**Results for crystals that contain chromium: maximum lasting d-shell moments**

Entries: 12 crystals that contain chromium. Columns: maximum lasting d-shell moments, as calculated with PBEsol+DMFT in w2dynamics 1.1.5 on the bands of Quantum ESPRESSO 7.5. Before these runs, all structures were relaxed using PBEsol. DMFT describes the paramagnet at 600 K. The mean atomic mass is not a calculated result. It follows from the formula.

| crystal | structure | mean atomic mass (u) | max. lasting moment of a d shell (μB) |
|---|---|---|---|
| ScCrO3 | R3c | 28.99 | 2.88 |
| TiCrO3 | R3c | 29.57 | 2.21 |
| CrN | I4/mmm | 33.00 | 2.68 |
| V8Cr | I4/mmm | 51.06 | 0.27 |
| MnCr5 | Cmmm | 52.49 | 0.35 |
| Cr5Co | Cmmm | 53.15 | 0.85 |
| CrNiGe | P6_3/mmc | 61.11 | 2.34 |
| CrBiO3 | R3c | 61.79 | 2.89 |
| Cr2Pd5Pt | I4/mmm | 103.90 | 3.95 |
| CrPt3 | Cu3Au type | 159.31 | 3.35 |
| CrAu4 | C2/m | 167.98 | 4.33 |
| CrPt5 | Cmmm | 171.23 | 3.15 |

CrAu4 has the largest maximum lasting d-shell moment (4.33 μB), V8Cr the smallest (0.27 μB). Crystals with a larger maximum lasting d-shell moment mostly have a higher mean atomic mass. The comparison between ScCrO3 and MnCr5 breaks the pattern. The maximum lasting d-shell moment is 2.88 μB for ScCrO3 and 0.35 μB for MnCr5, but the mean atomic mass of ScCrO3, 28.99 u, is lower than the 52.49 u found for MnCr5. Mean maximum lasting d-shell moment: 3.48 μB for the 3 crystals that contain platinum, 2.09 μB for the rest.